The table lists the lattice parameter a and maximum zone-centre phonon frequency without LO shift of 6 crystals with the rock-salt structure, calculated with RPBE in GPAW.

| crystal | a (Å) | max. phonon at Γ, no LO shift (cm⁻¹) |
|---|---|---|
| YBi | 6.39 | 131.8 |
| YAs | 5.87 | 169.7 |
| InN | 4.73 | 236.5 |
| ScN | 4.54 | 280.3 |
| HfC | 4.68 | 424.4 |
| NbC | 4.50 | 511.3 |

The highest maximum zone-centre phonon frequency without LO shift in the set belonged to NbC, at 511.3 cm⁻¹, while YBi had the lowest maximum zone-centre phonon frequency without LO shift, at 131.8 cm⁻¹. On the whole, the lattice parameter a and the maximum zone-centre phonon frequency without LO shift moved in opposite directions: crystals whose lattice parameter a was larger mostly had a lower maximum zone-centre phonon frequency without LO shift. Compared with ScN, HfC had a larger lattice parameter a (4.68 Å against 4.54 Å) but a higher maximum zone-centre phonon frequency without LO shift (424.4 cm⁻¹ against 280.3 cm⁻¹), contrary to the trend. Although the lattice parameter a of InN (4.73 Å) was close to that of HfC (4.68 Å), the maximum zone-centre phonon frequency without LO shift differed markedly, at 236.5 cm⁻¹ against 424.4 cm⁻¹.